The table lists the electron affinity, ionisation energy and minimum direct gap of 7 films that contain carbon, all calculated with PW91 in SIESTA 5.4.2. No relaxation was performed at this stage. The structures had already been relaxed with PBEsol.

```
crystal          crystal structure                    film  electron affinity (eV)  ionisation energy (eV)  minimum direct gap (eV)
PbCO3(010)                       –   8 Å, O at the surface                   3.090                   6.614                    3.524
Pb3C3S2O7(010)                   –   8 Å, S at the surface                   3.209                   5.385                    2.190
SnC(10-10)                wurtzite        12.3 Å, H-capped                   2.541                   4.431                    1.890
Pb3Se2C3O7(010)                  –  8 Å, Se at the surface                   3.264                   4.960                    1.727
TiSiC2(11-20)               P6_3mc                   6.4 Å                   3.355                   4.191                    0.867
Si3C(100)                   Pmn2_1                   6.7 Å                   4.481                   4.649                    0.506
VGaC2(11-20)                P6_3mc                   8.3 Å                   3.948                   4.336                    0.487
```

The highest ionisation energy belongs to PbCO3(010) (6.614 eV) and the lowest to TiSiC2(11-20) (4.191 eV). On the whole, the ionisation energy is higher where the minimum direct gap is larger. An exception is SnC(10-10): its minimum direct gap is larger than that of Pb3Se2C3O7(010) (1.890 eV against 1.727 eV), yet its ionisation energy is lower (4.431 eV against 4.960 eV). Averaged over the 3 crystals that contain lead, the ionisation energy is 5.653 eV, against 4.402 eV for the others.